Results for crystals that contain hafnium: mean nearest-neighbour distance and net spin moment per atom

Here we have 11 crystals that contain hafnium. Their mean nearest-neighbour distance and net spin moment per atom were computed with PBE, using VASP 6.6.1.

| crystal | structure | mean nearest-neighbour distance (Å) | net moment per atom (μB) |
|---|---|---|---|
| HfCr2AlN4 | P2/m | 2.1008 | 0.626 |
| Zr2HfMoS8 | C2/m | 2.5009 | 0.127 |
| HfMn2SnO6 | R3 | 2.0713 | 0.000 |
| Zr2HfVN4 | P4mm | 2.1735 | 0.212 |
| HfMnO3 | R-3 | 2.0614 | 0.000 |
| Hf3Co2Si3 | Cmcm | 2.4479 | 0.051 |
| Zr2HfCrN4 | R3m | 2.2103 | 0.243 |
| HfTiWMoO8 | Pmmm | 2.0183 | 0.215 |
| HfV | CsCl type | 2.8765 | 1.175 |
| HfFe | WC type | 2.6733 | 0.000 |
| Hf4Co4Si7 | I4/mmm | 2.4693 | 0.000 |

For these crystals, the net spin moment per atom does not follow the mean nearest-neighbour distance in any consistent way. For HfCr2AlN4 the mean nearest-neighbour distance is 2.1008 Å, for HfMn2SnO6 it is 2.0713 Å, which is nearly the same. The net spin moment per atom, however, is 0.626 μB for HfCr2AlN4 and 0.000 μB for HfMn2SnO6.